## Computed volume per atom and band gap for a set of crystals that contain phosphorus

The table lists the volume per atom and band gap of 14 crystals that contain phosphorus. We calculate all values with r2SCAN+rVV10 in VASP.

```
crystal     structure  volume per atom (Å³)  band gap (eV)
Li2SbPO6          R-3                  8.65          3.115
Al3PSeS2           Cm                 23.06          1.960
AlIn3P4          P3m1                 24.13          1.562
AlB5P2N4         P3m1                 12.07          0.644
La4MgP4O        P-43m                 24.48          0.487
Pb4P2Te2S5       R-3m                 25.15          0.283
In4SbAsP2        Pmm2                 28.29          0.253
GaBP2            Aem2                 19.71          0.214
TaNb3P4            C2                 15.94          0.000
CoPSe3            R-3                 20.09          0.000
P4Te3            R-3m                 22.49          0.000
NbP         rock salt                 16.33          0.000
FeCoPI           Pmm2                 18.57          0.000
AlGaPN           P3m1                 15.40          0.000
```

Across the table, the volume per atom gives no clear indication of the band gap. The largest volume per atom belongs to In4SbAsP2 (28.29 Å³) and the smallest volume per atom to Li2SbPO6 (8.65 Å³).